Collected below are the mean nearest-neighbour distance, density of states near the Fermi level and surface energy of 15 films with (10-10) faces, obtained from PBEsol calculations carried out with VASP 6.6.1.

| crystal | crystal structure | film | mean nearest-neighbour distance (Å) | DOS within 0.2 eV of the Fermi level (states/eV per atom) | surface energy (J/m²) |
|---|---|---|---|---|---|
| Pt2Ge(10-10) | P-62m | 17.6 Å | 2.48 | 0.272 | 1.6 |
| PdTe2(10-10) | CdI2 type | 10.5 Å | 2.64 | 0.306 | 0.5 |
| AlIr2Si2(10-10) | P-3m1 | 10.7 Å | 2.38 | 0.372 | 2.1 |
| MoB2(10-10) | P6_3/mmc | 5.0 Å | 1.82 | 0.468 | 2.8 |
| In(10-10) | hcp | 14.5 Å | 3.21 | 0.470 | 0.4 |
| ZrHf2C3(10-10) | P-3m1 | 11.3 Å | 2.21 | 0.482 | 4.2 |
| In3Ni2(10-10) | P-3m1 | 11.3 Å | 2.57 | 0.496 | 1.5 |
| HfTi2N3(10-10) | P-3m1 | 7.9 Å | 2.02 | 0.509 | 2.9 |
| CoNi2Si6(10-10) | P-3m1 | 6.6 Å | 2.28 | 0.534 | 1.9 |
| Os(10-10) | hcp | 11.8 Å | 2.64 | 0.879 | 3.8 |
| TaCu(10-10) | R-3m | 4.0 Å | 2.55 | 0.899 | 2.2 |
| LaZnNi(10-10) | P-62m | 6.2 Å | 2.64 | 0.912 | 1.3 |
| NiBi(10-10) | NiAs type | 7.1 Å | 2.57 | 0.930 | 0.9 |
| ZnCoTe2(10-10) | P-3m1 | 3.6 Å | 2.56 | 1.173 | 0.6 |
| ZrOs2(10-10) | P6_3/mmc | 4.5 Å | 2.62 | 1.253 | 3.0 |

At the upper end of the density of states near the Fermi level values stands ZrOs2(10-10) with 1.253 states/eV per atom. The lower end is held by Pt2Ge(10-10), with 0.272 states/eV per atom. No clear relation between mean nearest-neighbour distance and density of states near the Fermi level emerges from this table. Despite an almost equal mean nearest-neighbour distance, 2.57 Å for In3Ni2(10-10) and 2.55 Å for TaCu(10-10), the two crystals show a distinctly different density of states near the Fermi level: 0.496 states/eV per atom and 0.899 states/eV per atom, respectively.